## Crystals with the Heusler structure, calculated lattice parameter a and formation energy

The following table contains calculated lattice parameter a and formation energy for 7 crystals with the Heusler structure. The calculations used PBEsol as implemented in SIESTA.

| crystal | a (Å) | formation energy (eV/atom) |
|---|---|---|
| LiIn2Bi | 7.52 | −0.12 |
| Ta2CdMo | 6.53 | 0.27 |
| TaWMo2 | 6.34 | −0.14 |
| TiNbRu2 | 6.20 | −0.47 |
| TiZn2Ni | 5.90 | −0.27 |
| AlGaNi2 | 5.75 | −0.54 |
| VGaFe2 | 5.67 | −0.33 |

The formation energy ranges from −0.54 eV/atom for AlGaNi2 to 0.27 eV/atom for Ta2CdMo. Crystals with a higher formation energy generally have a larger lattice parameter a as well. Although Ta2CdMo has a higher formation energy than LiIn2Bi (0.27 eV/atom and −0.12 eV/atom), its lattice parameter a of 6.53 Å is smaller than the 7.52 Å of LiIn2Bi.